**Minimum direct gaps calculated for crystals of three elements**

Using the unnamed code, the minimum direct gaps of the 16 crystals of three elements collected in this table were computed with HSE03. For every crystal, the structure entering these calculations had first been relaxed with PBE+D3(BJ). Mean atomic masses were obtained from the formulas and are not outputs of the calculations.

```
crystal	structure	mean atomic mass (u)	minimum direct gap (eV)
W2Se3S	P3m1	106	1.606
WSeS	P-3m1	98	2.090
Ir2Br3Cl3	Pm	91	2.275
GaTlS2	P-6m2	85	0.860
Sn2Se3S	P3m1	84	1.434
Sb2Br3Cl3	Pm	74	3.505
ZrPtS4	P2/m	69	1.486
GaInS2	P-6m2	62	1.733
WMo3S8	Cm	61	1.942
NbSbC2	R3m	60	1.591
InCuCl4	P2/m	53	1.854
VSbC2	R3m	49	1.011
Ta2Mo2O11	R-3m	49	3.749
Al2SeS2	P-3m1	39	1.174
B4PN3	Pmm2	15	1.885
AlB3N4	Imm2	14	3.985
```

With 3.985 eV, AlB3N4 shows the largest minimum direct gap in the table, while the smallest minimum direct gap, 0.860 eV, belongs to GaTlS2. Within this set, the minimum direct gap does not follow the mean atomic mass in any obvious way. Splitting the table into the 8 crystals that contain sulfur and the rest gives mean values of minimum direct gap of 1.541 eV and 2.482 eV, respectively.